Listed here are 6 single layers together with their minimum direct gap, electron affinity and ionisation energy, each obtained from an MS2 calculation in VASP 6.6.1. The calculations start from structures that had been relaxed beforehand with PBEsol.

<table>
<tr><th>crystal</th><th>minimum direct gap (eV)</th><th>electron affinity (eV)</th><th>ionisation energy (eV)</th></tr>
<tr><td>BiSbTe3</td><td>1.08</td><td>4.3</td><td>5.2</td></tr>
<tr><td>BiSbSe3</td><td>1.16</td><td>4.9</td><td>5.6</td></tr>
<tr><td>BiSbS3</td><td>1.39</td><td>5.1</td><td>6.0</td></tr>
<tr><td>ZnHgBr4</td><td>2.43</td><td>4.6</td><td>7.0</td></tr>
<tr><td>ZnCdBr4</td><td>4.02</td><td>3.3</td><td>7.3</td></tr>
<tr><td>CaZnBr4</td><td>3.95</td><td>3.6</td><td>7.5</td></tr>
</table>

ZnCdBr4 shows the largest minimum direct gap in the table (4.02 eV), while the smallest belongs to BiSbTe3 (1.08 eV). In general, the ionisation energy tends to be higher where the minimum direct gap is larger, though not in every case. Not every pair follows the pattern. For ZnCdBr4 and CaZnBr4, the minimum direct gaps are 4.02 eV and 3.95 eV, so ZnCdBr4 has the larger minimum direct gap, yet the ionisation energies are 7.3 eV and 7.5 eV, and the ionisation energy of ZnCdBr4 is the lower one. Averaged over the 3 crystals that contain bromine, the minimum direct gap is 3.47 eV, compared with 1.21 eV for the rest.